For each of 9 crystals that contain silicon, the table gives the Grüneisen parameter, bulk modulus and linear thermal expansion coefficient at 300 K as calculated with PBEsol in Quantum ESPRESSO.

| crystal | structure | Grüneisen parameter at 300 K | bulk modulus (GPa) | linear thermal expansion at 300 K (×10⁻⁶/K) |
|---|---|---|---|---|
| BaAlSiH | P3m1 | 1.1 | 53.6 | 11.5 |
| Li2Al2SiGe | P-4m2 | 1.1 | 62.8 | 12.4 |
| CaSi2 | I4_1/amd | 1.3 | 65.5 | 12.9 |
| SiSn2 | I4_1/amd | 1.9 | 66.3 | 16.5 |
| SiGe7 | P-43m | 0.7 | 71.2 | 5.7 |
| SiGe | Pmma | 0.6 | 81.2 | 4.0 |
| YAl2Si2 | P-3m1 | 1.3 | 83.4 | 9.8 |
| RuSi | P2_13 | 1.4 | 228.1 | 5.6 |
| RuSiO4 | I4_1md | 1.2 | 288.7 | 4.2 |

Of all the entries, RuSiO4 has the highest bulk modulus, at 288.7 GPa. The lowest bulk modulus, 53.6 GPa, is found for BaAlSiH. Where the linear thermal expansion coefficient at 300 K is larger, the bulk modulus is mostly lower. SiSn2 and BaAlSiH run against this: SiSn2 has the larger linear thermal expansion coefficient at 300 K (16.5 ×10⁻⁶/K against 11.5 ×10⁻⁶/K), yet its bulk modulus is higher, 66.3 GPa against 53.6 GPa. RuSi relative to SiGe is a further case. Its linear thermal expansion coefficient at 300 K is larger (5.6 ×10⁻⁶/K and 4.0 ×10⁻⁶/K respectively), whereas its bulk modulus is higher (228.1 GPa and 81.2 GPa respectively). A similar linear thermal expansion coefficient at 300 K does not mean a similar bulk modulus. For SiGe7 and RuSi the linear thermal expansion coefficient at 300 K is 5.7 ×10⁻⁶/K and 5.6 ×10⁻⁶/K, but the bulk modulus is 71.2 GPa and 228.1 GPa.